## Crystals that contain phosphorus and their formation energy, density and effective electron mass

We calculate the formation energy, density and effective electron mass of 12 crystals that contain phosphorus with LDA in GPAW, and the following table reports the results.

\begin{tabular}{lrrrr}
\hline
crystal & structure & formation energy (eV/atom) & density (g/cm³) & electron mass (mₑ) \\
\hline
ZrPI & P3m1 & -1.020 & 5.426 & 0.62 \\
Ga2AsP & Cm & -0.334 & 4.814 & 0.07 \\
Ba2PI & R-3m & -1.598 & 4.765 & 0.40 \\
BaNaP & P-62m & -0.833 & 3.961 & 0.30 \\
NaAg2PS4 & P-42c & -0.443 & 3.935 & 0.24 \\
Mg2PI & R-3m & -0.931 & 3.821 & 0.26 \\
Al5GaAsPN4 & P3 & -0.892 & 3.765 & 0.21 \\
Al4As3P & P-43m & -0.500 & 3.466 & 0.30 \\
SrLiP & P-62m & -1.028 & 3.292 & 0.34 \\
Al2BP3 & I-4m2 & -0.331 & 2.576 & 0.32 \\
CaLiP & P-62m & -1.116 & 2.364 & 0.35 \\
Na3P & P6\_3/mmc & -0.376 & 1.899 & 0.08 \\
\hline
\end{tabular}

A larger effective electron mass tends to go with a lower formation energy in this table. One exception concerns Al2BP3 and Al5GaAsPN4: Al2BP3 has the larger effective electron mass, 0.32 mₑ compared with 0.21 mₑ, but its formation energy, -0.331 eV/atom, is higher than the -0.892 eV/atom of Al5GaAsPN4. The formation energy spans a range from -1.598 eV/atom for Ba2PI to -0.331 eV/atom for Al2BP3. For the 3 crystals that contain iodine, the formation energy averages -1.183 eV/atom. The remaining crystals average -0.650 eV/atom.